How crystals that contain oxygen compare in minimum direct gaps

None of the numbers below were measured. The minimum direct gaps of these 11 crystals that contain oxygen were calculated with PBE+U in Elk 10.4.9. The crystal structures were relaxed beforehand with PBEsol, a different method from the one used for these values. Mean atomic masses need no calculations of this kind, since the formula fixes them.

```
crystal                    minimum direct gap (eV)  mean atomic mass (u)
TiSiO4 (Cmmm)                                1.450                    23
MgZnO2 (R-3m)                                3.403                    30
MgZnO2 (R3m)                                 2.209                    30
SrTiO3 (P4mm)                                2.752                    37
SrTiO3 (cubic perovskite)                    2.695                    37
ZrO2 (fluorite)                              3.851                    41
BaTiO3 (P4mm)                                2.637                    47
SrSnO3 (cubic perovskite)                    2.229                    51
PbZrO3 (cubic perovskite)                    2.465                    69
HfO2 (fluorite)                              3.849                    70
HfPbO3 (cubic perovskite)                    2.482                    87
```

Sorting the crystals by mean atomic mass does not bring any clear order to their minimum direct gaps. A similar mean atomic mass does not guarantee a similar minimum direct gap. PbZrO3 and HfO2 are close in mean atomic mass (69 u and 70 u) yet differ clearly in minimum direct gap (2.465 eV and 3.849 eV).